The table below lists the minimum direct gap and electron affinity of 6 films that contain tin, as calculated with RPBE in SIESTA.

```
crystal,crystal structure,film,minimum direct gap (eV),electron affinity (eV)
Sn4PbTe5(110),I4/mmm,6.4 Å,0.831,3.3
Si2Sn3O10(001),–,"8 Å, Si at the surface",0.459,7.4
SnO2(001),–,"8 Å, Sn at the surface",0.427,5.8
MgSnAs2(11-20),R3m,4.3 Å,1.259,3.9
Hf2Sn3O10(001),–,"8 Å, Hf at the surface",1.237,3.7
GeSn(001),Pmma,"6.3 Å, H-capped",0.550,4.3
```

In general, the minimum direct gap is smaller where the electron affinity is larger. This does not hold for MgSnAs2(11-20) compared with Sn4PbTe5(110). With a larger electron affinity, 3.9 eV versus 3.3 eV, MgSnAs2(11-20) nonetheless has a larger minimum direct gap, 1.259 eV versus 0.831 eV.